**Calculated work function and surface energy for films with (100) faces that contain phosphorus**

Below, the work function and surface energy of 16 films with (100) faces that contain phosphorus are shown. These values were obtained from PBEsol calculations in Quantum ESPRESSO 7.5.

```
crystal          crystal structure    film  work function (eV)  surface energy (J/m²)
In5AsP2N2(100)               I-4m2   7.9 Å               4.691                    0.6
Al2Ga3Sb4P(100)               Imm2   6.4 Å               4.671                    0.7
BaNiAgP2(100)                I-4m2   8.2 Å               3.887                    0.7
SnP(100)                      I4mm  11.5 Å               4.728                    0.7
CaGeBP(100)                 P4/nmm   8.0 Å               3.732                    0.7
SrSnP(100)                  P4/nmm   4.3 Å               3.422                    0.7
Ga2InB2P5(100)               I-4m2   7.2 Å               4.751                    0.8
KNi2Sb2P2(100)                Immm  12.6 Å               3.922                    0.9
BaCu2AsP(100)                 I4mm   6.1 Å               3.851                    0.9
AlIn4SbP4(100)                 I-4   4.7 Å               4.248                    0.9
TaAsP(100)                    C2/m   4.0 Å               5.187                    1.3
WP2(100)                      C2/m  14.8 Å               4.700                    1.8
ZrCuSiP(100)                P4/nmm   3.6 Å               4.623                    1.8
GaRu2P(100)                   P2_1  14.1 Å               4.679                    2.3
CoP(100)                      Pnma  10.0 Å               5.189                    2.3
NbP2(100)                     C2/m  15.4 Å               3.716                    2.4
```

At the top of the range in work function stands CoP(100), with 5.189 eV. At the bottom stands SrSnP(100), with 3.422 eV. No clear tendency links the surface energy to the work function in these data.